## Band gaps of crystals of space group R-3: calculated values

I ran revPBE calculations in SIESTA 5.4.2 for 10 crystals of space group R-3, and the table gives their band gaps. The crystal structures used here had been relaxed beforehand with PBE. I did not calculate the mean atomic mass. It comes directly from the chemical formula.

| crystal | mean atomic mass (u) | band gap (eV) |
|---|---|---|
| FeAgC2O6 | 28.37 | 0.4 |
| Al2O3 | 20.39 | 5.7 |
| Li3CoF6 | 19.37 | 0.0 |
| Li3FeF6 | 19.07 | 1.5 |
| CdHgC2O6 | 43.30 | 1.8 |
| CuHgC2O6 | 38.42 | 0.0 |
| Li2TaNbO6 | 38.37 | 2.7 |
| Li2WGeO6 | 36.63 | 2.6 |
| MgHgC2O6 | 34.49 | 2.3 |
| ZnHgC2O6 | 38.60 | 2.1 |

I see no clear connection between the mean atomic mass and the band gap of these crystals. The mean atomic mass hardly differs between CuHgC2O6 (38.42 u) and Li2TaNbO6 (38.37 u), while the band gap does: 0.0 eV against 2.7 eV.